For 7 crystals of space group P2_13, the lattice parameter a and density were calculated with PBEsol. The calculations were run in the unnamed code, and the results are collected in the table below.

| crystal | a (Å) | density (g/cm³) |
|---|---|---|
| GaPt | 4.903 | 14.93 |
| CrGe | 4.700 | 7.97 |
| RuSi | 4.690 | 8.32 |
| MnGe | 4.680 | 8.27 |
| MnSi | 4.470 | 6.17 |
| NiSi | 4.468 | 6.46 |
| CoSi | 4.386 | 6.85 |

In general, the density rises with the lattice parameter a, though not in every case. MnSi and CoSi run against this tendency. MnSi has the larger lattice parameter a (4.470 Å against 4.386 Å), yet its density is lower (6.17 g/cm³ against 6.85 g/cm³). A mean lattice parameter a of 4.503 Å is found for the 4 crystals that contain silicon. The rest of the table gives a mean of 4.761 Å.